# Minimum direct gap and lattice parameter a of crystals with the zinc-blende structure

Calculations with PBEsol in Quantum ESPRESSO provide the minimum direct gap and lattice parameter a of the 14 crystals with the zinc-blende structure compiled below.

| crystal | minimum direct gap (eV) | a (Å) |
|---|---|---|
| AgCl | 1.04 | 5.89 |
| RuSi | 0.48 | 5.26 |
| BSb | 2.73 | 5.22 |
| HfC | 0.21 | 5.02 |
| TiC | 0.35 | 4.69 |
| MgSe | 2.52 | 5.94 |
| BP | 3.38 | 4.52 |
| CsF | 5.29 | 6.49 |
| SrO | 3.37 | 5.54 |
| PbSe | 1.05 | 6.78 |
| ZrC | 0.48 | 5.04 |
| MgS | 3.33 | 5.65 |
| MgO | 3.51 | 4.58 |
| LiCl | 5.89 | 5.44 |

The lattice parameter a ranges from 4.52 Å for BP to 6.78 Å for PbSe. Within the present data, the lattice parameter a gives no clear indication of the minimum direct gap. For the 3 crystals that contain carbon, the lattice parameter a averages 4.92 Å. The other crystals average 5.57 Å.